The table below lists the effective electron masses of 8 crystals that contain cadmium, calculated with revTPSS in VASP 6.6.1. The crystal structures had been relaxed with PBEsol before these calculations. The mean atomic mass is not a result of the calculations but follows directly from the formula.

```
crystal      structure  mean atomic mass (u)  electron mass (mₑ)
RbYCdN2           Ima2                  63.0               0.279
MnCdSe2             Cm                  81.3               0.181
MgZnCd2O4           Pm                  47.3               0.135
ZnCd3SeS3          R3m                  72.2               0.128
Zn2CdHgS4         P3m1                  71.5               0.126
Zn2Cd3Se2S3        R3m                  72.2               0.122
Cd5Se2S3           R3m                  81.6               0.106
ZnCdSe2           P3m1                  83.9               0.094
```

The mean atomic mass and the effective electron mass tend to move in opposite directions: a higher mean atomic mass usually comes with a smaller effective electron mass. MnCdSe2 goes against this trend. Its mean atomic mass is higher than that of Zn2CdHgS4, 81.3 u against 71.5 u. Yet its effective electron mass is larger, 0.181 mₑ against 0.126 mₑ. The effective electron mass ranges from 0.094 mₑ for ZnCdSe2 to 0.279 mₑ for RbYCdN2. The 5 crystals that contain zinc have a mean effective electron mass of 0.121 mₑ, and the others one of 0.189 mₑ.